# Crystals of space group Imma: net spin moment per atom and formation energy

The table lists net spin moment per atom and formation energy for 7 crystals of space group Imma, calculated with r2SCAN in GPAW 26.7.0. Mean atomic masses come from the formulas, not from the calculations.

```
crystal   mean atomic mass (u)  net moment per atom (μB)  formation energy (eV/atom)
CrCu2O4                   34.7                     0.286                     -1.2587
TiCrCuS4                  41.7                     0.428                     -1.1774
InCuSnO4                  51.6                     0.038                     -1.3394
ScFeCo                    53.2                     1.031                     -0.3049
AlCuRu                    63.9                     0.325                     -0.1611
MnRu                      78.0                     1.800                     -0.0008
LaFeCo                    84.6                     1.021                      0.1212
```

Of all crystals here, MnRu has the largest net spin moment per atom and InCuSnO4 the smallest. A larger net spin moment per atom is mostly found in crystals whose formation energy is higher. An exception: AlCuRu has a higher formation energy than TiCrCuS4 (-0.1611 eV/atom against -1.1774 eV/atom), while its net spin moment per atom is smaller (0.325 μB against 0.428 μB). The 4 crystals that contain copper have a mean net spin moment per atom of 0.269 μB, the others one of 1.284 μB.